## Calculated surface energy, mean nearest-neighbour distance and work function for films that contain strontium

Listed here are 10 films that contain strontium and their surface energy, mean nearest-neighbour distance and work function, each value calculated by the unnamed code with PBE.

| crystal | crystal structure | film | surface energy (J/m²) | mean nearest-neighbour distance (Å) | work function (eV) |
|---|---|---|---|---|---|
| Sr2NiMoO6(100) | I4/m | 8.4 Å | 0.9 | 1.990 | 4.89 |
| SrCu2O3(100) | Pmmn | 6.0 Å | 0.8 | 2.020 | 4.03 |
| SrAg2Hg(001) | Cmcm | 11.3 Å | 0.6 | 2.954 | 3.62 |
| SrSi2(001) | P4_132 | 8.2 Å | 0.8 | 2.609 | 3.58 |
| Sr2Cu6P5(101) | I4/mmm | 4.1 Å | 0.8 | 2.386 | 3.58 |
| SrPtAs(11-20) | P6_3/mmc | 4.3 Å | 0.7 | 2.632 | 3.48 |
| BaSrSi4(110) | C222_1 | 13.3 Å | 0.8 | 2.656 | 3.42 |
| Sr4As2O(100) | I4/mmm | 7.3 Å | 0.8 | 2.753 | 2.93 |
| Sr4In2PN(010) | Amm2 | 7.9 Å | 0.5 | 2.714 | 2.85 |
| Sr4PdPb(100) | Pmn2_1 | 10.7 Å | 0.4 | 3.122 | 2.59 |

Surface energy is highest for Sr2NiMoO6(100) (0.9 J/m²) and lowest for Sr4PdPb(100) (0.4 J/m²). On the whole, surface energy runs against mean nearest-neighbour distance: the larger the mean nearest-neighbour distance, the lower the surface energy, with exceptions. Sr4As2O(100) and SrPtAs(11-20) go against this: Sr4As2O(100) has the larger mean nearest-neighbour distance (2.753 Å against 2.632 Å) but the higher surface energy (0.8 J/m² against 0.7 J/m²).